## Table of maximum zone-centre phonon frequency without LO shift and lattice parameter a for crystals of space group I-4m2 that contain bismuth

Listed below are 9 crystals of space group I-4m2 that contain bismuth with their maximum zone-centre phonon frequency without LO shift and lattice parameter a. All values were calculated with LDA in CP2K 2026.2.

```
crystal     max. phonon at Γ, no LO shift (cm⁻¹)  a (Å)
GeBiSbSe4                                    136  5.688
SnBiSbSe4                                    138  5.780
GaIn2Bi3                                     180  4.602
In2CuBiSe2                                   200  4.331
Bi2AsSeCl                                    221  4.495
SnBiSbS4                                     227  5.559
GeBiSbS4                                     231  5.461
GaIn2Bi2P                                    279  4.403
Ga2InBi2P                                    293  4.287
```

Where the maximum zone-centre phonon frequency without LO shift is higher, the lattice parameter a is mostly smaller. Against this tendency, GeBiSbS4 has a higher maximum zone-centre phonon frequency without LO shift than In2CuBiSe2 (231 cm⁻¹ against 200 cm⁻¹) and still a larger lattice parameter a (5.461 Å against 4.331 Å).

Likewise, SnBiSbS4 does not follow the tendency when set beside GaIn2Bi3. At 227 cm⁻¹, its maximum zone-centre phonon frequency without LO shift is higher than the 180 cm⁻¹ of GaIn2Bi3, while its lattice parameter a (5.559 Å) is larger than that of GaIn2Bi3 (4.602 Å). The lattice parameter a ranges from 4.287 Å for Ga2InBi2P to 5.780 Å for SnBiSbSe4. The 4 crystals that contain antimony have a mean lattice parameter a of 5.622 Å, and the others one of 4.424 Å.